This table collects our SevenNet-0 results for the formation energy and maximum zone-centre phonon frequency without LO shift of 10 crystals of space group Fd-3m. We run all calculations in SevenNet 0.13.0.

| crystal | formation energy (eV/atom) | max. phonon at Γ, no LO shift (cm⁻¹) |
|---|---|---|
| ZrS2 | -1.49 | 320.32 |
| LiTe2O6 | -1.02 | 557.91 |
| SnS2 | -0.38 | 289.42 |
| CsSb2Se6 | -0.22 | 161.71 |
| Si2Sb2O7 | -1.81 | 711.41 |
| Lu2Hf2O7 | -3.59 | 802.03 |
| MgMnSe2 | -0.79 | 237.54 |
| CsMo2Se6 | -0.40 | 201.48 |
| NaSn2 | -0.04 | 174.67 |
| Si3Sb4 | 0.34 | 278.09 |

In most cases, a higher maximum zone-centre phonon frequency without LO shift goes with a lower formation energy. The tendency does not hold for SnS2 and MgMnSe2. Although SnS2 has the higher maximum zone-centre phonon frequency without LO shift of the two, 289.42 cm⁻¹ against 237.54 cm⁻¹, its formation energy of -0.38 eV/atom is higher than the -0.79 eV/atom of MgMnSe2. Lu2Hf2O7 gives the lowest formation energy we find in this table, -3.59 eV/atom, while Si3Sb4 gives the highest formation energy, 0.34 eV/atom.